### Results for single layers: electron affinity and ionisation energy

We calculated the electron affinity and ionisation energy of 9 single layers with HSEsol in VASP. The table reports the results. A separate relaxation with PBEsol supplied the crystal structures.

```
crystal   electron affinity (eV)  ionisation energy (eV)
PtSnTe4                      5.0                   5.100
GeC                          2.5                   5.357
Sc2Te2Se                     4.8                   5.559
WSe2                         3.3                   5.589
GaTe                         3.6                   5.805
AuBr                         3.1                   6.045
WS2                          3.7                   6.131
GaInSeS                      4.2                   6.424
WO2                          5.0                   7.061
```

- The ionisation energy is highest for WO2 (7.061 eV). It is lowest for PtSnTe4 (5.100 eV).
- Sorting the crystals by ionisation energy leaves their electron affinities without a recognizable pattern.
- The ionisation energy hardly separates Sc2Te2Se (5.559 eV) from WSe2 (5.589 eV). The electron affinity does, with 4.8 eV against 3.3 eV.
- A mean ionisation energy of 5.488 eV holds for the 3 crystals that contain tellurium. The rest have a mean of 6.101 eV.